### Crystals of three elements and their Young's modulus and bulk modulus

The table below lists the Young's modulus and bulk modulus of 9 crystals of three elements, as calculated with MACE-MPA-0 in MACE 0.3.16.

```json
[
  {"crystal": "LiInSn", "structure": "half-Heusler", "Young's modulus (GPa)": 25, "bulk modulus (GPa)": 30.59},
  {"crystal": "YMnBi2", "structure": "I4/mmm", "Young's modulus (GPa)": 61, "bulk modulus (GPa)": 56.93},
  {"crystal": "Al7GaAu4", "structure": "R3m", "Young's modulus (GPa)": 110, "bulk modulus (GPa)": 101.74},
  {"crystal": "Al2NiB6", "structure": "C2/m", "Young's modulus (GPa)": 128, "bulk modulus (GPa)": 223.96},
  {"crystal": "Hf2VRh", "structure": "P4/mmm", "Young's modulus (GPa)": 165, "bulk modulus (GPa)": 147.07},
  {"crystal": "Nb2PtRu", "structure": "P4/mmm", "Young's modulus (GPa)": 172, "bulk modulus (GPa)": 196.69},
  {"crystal": "AlRu2W", "structure": "Heusler", "Young's modulus (GPa)": 232, "bulk modulus (GPa)": 300.13},
  {"crystal": "Ni3SO6", "structure": "R3", "Young's modulus (GPa)": 254, "bulk modulus (GPa)": 224.76},
  {"crystal": "YScN2", "structure": "C2/m", "Young's modulus (GPa)": 337, "bulk modulus (GPa)": 183.12}
]
```

As the bulk modulus increases, the Young's modulus mostly increases too. Al2NiB6 and YScN2 form an exception: with bulk modulus values of 223.96 GPa and 183.12 GPa, the Young's modulus of Al2NiB6 (128 GPa) is lower than that of YScN2 (337 GPa). The bulk modulus is highest for AlRu2W, at 300.13 GPa, and lowest for LiInSn, at 30.59 GPa.